### Elastic constant C33, Poisson's ratio and Young's modulus for a set of crystals that contain platinum

The following values of the elastic constant C33, Poisson's ratio and Young's modulus refer to 19 crystals that contain platinum and were obtained from PET-MAD-S 1.6 calculations performed with UPET 0.3.1.

| crystal | structure | C33 (GPa) | Poisson's ratio | Young's modulus (GPa) |
|---|---|---|---|---|
| Sr2LiPt | R3m | 36.49 | 0.2841 | 30 |
| BaPtPb | P-6m2 | 44.78 | 0.3873 | 33 |
| Zr3PtS8 | R-3m | 78.87 | 0.2537 | 62 |
| PtSn3S8 | R-3m | 107.56 | 0.2426 | 73 |
| InHgPt | P3m1 | 114.13 | 0.4295 | 40 |
| Ag3Pt | I4/mmm | 133.91 | 0.3643 | 92 |
| PtPb3TeSe3 | P4/mmm | 147.67 | 0.2874 | 67 |
| TlPt5Pb | P4/mmm | 168.82 | 0.3843 | 101 |
| ZnPt | P4/mmm | 188.81 | 0.3382 | 174 |
| InAuPtSn | P3m1 | 195.73 | 0.3619 | 74 |
| AuPt | WC type | 212.46 | 0.4117 | 93 |
| Cs4PdPtC4 | P-3m1 | 223.00 | 0.3461 | 31 |
| AlCuPt2 | I-4m2 | 261.18 | 0.3847 | 131 |
| NbCuPtRu | P4mm | 331.29 | 0.3984 | 127 |
| NbPtMo2 | P4_2/mmc | 347.40 | 0.3521 | 184 |
| SrCaPt10 | P6/mmm | 355.56 | 0.3041 | 196 |
| NbPtIrRu | P4mm | 382.24 | 0.3392 | 231 |
| PtRhIr2 | P4mm | 415.41 | 0.2637 | 367 |
| PtRu9 | P-6m2 | 526.98 | 0.2749 | 359 |

For this set of crystals, knowing the Poisson's ratio gives little indication of the Young's modulus. Cs4PdPtC4 and NbPtMo2 have nearly the same Poisson's ratio, 0.3461 and 0.3521, yet differ clearly in Young's modulus, with 31 GPa against 184 GPa.